## Crystals that contain chromium: degree of spin polarisation near the Fermi level and density of states near the Fermi level

The 6 crystals that contain chromium in the table below were treated with revTPSS in VASP, and their calculated degree of spin polarisation near the Fermi level and density of states near the Fermi level are listed. It should be borne in mind that the mean atomic mass is determined by the formula and not by the calculations.

```
crystal           degree of spin polarisation (%)  mean atomic mass (u)  DOS within 0.2 eV of the Fermi level (states/eV per atom)
CrN (rock salt)                                75                 33.00                                                      0.876
TaCrN2 (P4/mmm)                                10                 65.24                                                      0.448
TiNbCrN3 (P3m1)                                14                 39.13                                                      0.353
TiCrCN (R3m)                                   42                 31.47                                                      0.511
Ta2NbV2CrC4 (Pm)                               21                 65.67                                                      0.523
CrSb (NiAs type)                               30                 86.88                                                      0.527
```

At 75 %, the degree of spin polarisation near the Fermi level of CrN is the highest in the set. The lowest value, 10 %, belongs to TaCrN2. A higher degree of spin polarisation near the Fermi level is, on the whole, accompanied by a higher density of states near the Fermi level. The comparison of TiNbCrN3 with TaCrN2 runs counter to this trend. Although TiNbCrN3 has the higher degree of spin polarisation near the Fermi level of the two (14 % against 10 %), its density of states near the Fermi level is lower (0.353 states/eV per atom against 0.448 states/eV per atom).